Results for crystals of four elements: mean nearest-neighbour distance, maximum zone-centre phonon frequency without LO shift and formation energy

The table lists the mean nearest-neighbour distance, maximum zone-centre phonon frequency without LO shift and formation energy of 14 crystals of four elements, calculated with SevenNet-0 in SevenNet. Note on the mass column: these values follow from the formulas and are not calculated results.

```
crystal,structure,mean nearest-neighbour distance (Å),mean atomic mass (u),"max. phonon at Γ, no LO shift (cm⁻¹)",formation energy (eV/atom)
KTiSn2O6,Amm2,2.02,42.04,761.5,-1.91
Sn4TeSeS2,Pmmm,2.99,93.19,199.0,-0.34
Nb3CoPd2Ge3,Amm2,2.52,85.38,239.9,-0.47
Sr2LaTaO6,Pmm2,2.11,59.11,775.2,-3.02
Ti4Ru2CN,P-3m1,2.26,52.45,633.6,-0.93
SrRu2PbO6,Imm2,2.11,59.30,507.6,-1.40
YTiAl2O6,P-3m1,1.93,28.67,670.5,-3.04
LiIn3Fe6Sb3,P-6m2,2.70,80.90,283.4,-0.03
K3Nb2BiO9,P4mm,2.20,43.74,714.5,-2.01
BaSnO2F2,R3m,2.23,54.34,610.4,-2.37
Al8Co3Cu3Pt2,Pmm2,2.53,60.84,355.6,-0.58
ZrHfGe2O8,Cm,1.86,45.25,886.6,-2.51
MgHgNF,P3m1,2.04,64.47,544.9,-0.72
LaAl2BiO6,P-3m1,1.98,49.78,824.2,-2.54
```

Crystals with a higher maximum zone-centre phonon frequency without LO shift tend to have a lower formation energy, though not without exception. An exception can be seen in ZrHfGe2O8 and YTiAl2O6. With a maximum zone-centre phonon frequency without LO shift of 886.6 cm⁻¹ against 670.5 cm⁻¹, ZrHfGe2O8 has the higher maximum zone-centre phonon frequency without LO shift, and still its formation energy is higher: -2.51 eV/atom against -3.04 eV/atom for YTiAl2O6. KTiSn2O6 and BaSnO2F2 also go against the tendency. The maximum zone-centre phonon frequency without LO shift of KTiSn2O6 is higher, 761.5 cm⁻¹ compared with 610.4 cm⁻¹, but its formation energy is higher, with -1.91 eV/atom against -2.37 eV/atom for BaSnO2F2. The highest formation energy belongs to LiIn3Fe6Sb3, at -0.03 eV/atom. The lowest formation energy belongs to YTiAl2O6, at -3.04 eV/atom. The 8 crystals that contain oxygen have a mean formation energy of -2.35 eV/atom. For the others, the mean is -0.51 eV/atom.